The table below lists the density, density of states near the Fermi level and volume per atom of 19 crystals that contain carbon, as calculated with r2SCAN+rVV10 in the unnamed plane-wave code. The mean atomic mass is not a result of the calculations but follows directly from the chemical formula.

```
crystal            density (g/cm³)  DOS within 0.2 eV of the Fermi level (states/eV per atom)  volume per atom (Å³)  mean atomic mass (u)
Sn7C (P-43m)                 5.970                                                        0.3                 29.31                105.37
Si2Pb3C (I-4m2)              7.432                                                        0.2                 25.69                114.96
NbSnPbC (R3m)                7.944                                                        0.5                 22.52                107.71
Si2Ge2PbC (P3m1)             6.230                                                        0.2                 18.69                 70.11
SnGeSiC (R3m)                5.520                                                        0.3                 17.40                 57.86
Se2C (CdI2 type)             5.604                                                        0.6                 16.79                 56.65
Si3Ge2PbC2 (P3m1)            5.823                                                        0.1                 16.42                 57.59
Si2GeC (Pmm2)                3.786                                                        0.1                 15.44                 35.20
Sc2GaC2 (I4/mmm)             4.470                                                        0.4                 13.65                 36.73
TaC (P6_3/mmc)              12.350                                                        0.4                 12.97                 96.48
Zr4C3O (Cmmm)                6.785                                                        0.2                 12.75                 52.12
CoPd5C2 (C2)                10.342                                                        0.5                 12.34                 76.88
ZrHf2CN2 (Imm2)             11.268                                                        0.3                 11.99                 81.37
Si2GeC3 (P3m1)               3.925                                                        0.1                 11.62                 27.47
TiTaC2 (Pmmn)                9.906                                                        0.3                 10.60                 63.21
TaCrC2 (P4/mmm)             10.362                                                        0.2                 10.29                 64.24
Ti4C3O (Cmmm)                5.073                                                        0.3                  9.96                 30.44
Nb2V2CN3 (Imm2)              7.213                                                        0.5                  9.83                 42.72
TiVCN (R3m)                  5.630                                                        0.4                  9.20                 31.21
```

Of the crystals listed, TaC has the highest density (12.350 g/cm³), while Si2GeC has the lowest density (3.786 g/cm³). Crystals with a higher mean atomic mass are generally found to have a higher density as well, although the trend is not followed in every case.

If Sn7C is compared with TiTaC2, the tendency is seen to be reversed. The mean atomic mass of Sn7C (105.37 u) is higher than that of TiTaC2 (63.21 u), whereas its density (5.970 g/cm³) is lower than that of TiTaC2 (9.906 g/cm³). The atoms of Sn7C are heavier than those of TiTaC2, yet Sn7C has the lower density. The reason is that they take up more room (29.31 Å³ against 10.60 Å³), and density is the mean atomic mass divided by the volume per atom.